The table below collects the volume per atom and effective hole mass for 15 crystals that contain oxygen, computed with rev-vdW-DF2 in VASP 6.6.1.

| crystal | structure | volume per atom (Å³) | hole mass (mₑ) |
|---|---|---|---|
| NbSn2BiO6 | R3 | 17.795 | 0.7 |
| Sn5O6 | P2_1/c | 17.919 | 0.8 |
| BaPb3O4 | Pm | 19.514 | 0.9 |
| BaSnO2 | P4mm | 18.481 | 1.0 |
| SnPb2O3 | P2_1/m | 19.654 | 1.2 |
| MgGe2O3 | P4mm | 15.229 | 1.3 |
| Mg2Sb2O5 | P-3m1 | 13.131 | 1.5 |
| Ge3Bi2O9 | P6_3/m | 15.065 | 1.5 |
| Zn2GeO3 | P3m1 | 13.436 | 1.9 |
| SO2 | Aea2 | 17.269 | 2.0 |
| MgPb3O4 | P4mm | 18.712 | 2.0 |
| PdSeO3 | P2_1/m | 15.081 | 2.2 |
| ZrMo2O8 | C2/m | 15.038 | 2.4 |
| TiZn2GeO6 | R3 | 10.054 | 2.8 |
| MgTi2GeO6 | R3 | 11.059 | 6.9 |

Nothing in the table has a volume per atom above that of SnPb2O3, 19.654 Å³, or below that of TiZn2GeO6, 10.054 Å³. Broadly, crystals with a larger effective hole mass have a smaller volume per atom, though not every pair follows this.

Take MgPb3O4 and MgGe2O3, though. The effective hole mass of MgPb3O4 is larger, 2.0 mₑ to 1.3 mₑ, but its volume per atom, at 18.712 Å³, is larger than the 15.229 Å³ of MgGe2O3. If we take just the 3 crystals that contain lead, their volume per atom averages 19.293 Å³, against 14.963 Å³ for the other crystals.

So keep in mind that some of these crystals exist only on paper. Calculations of this kind cannot say whether all of them can be made.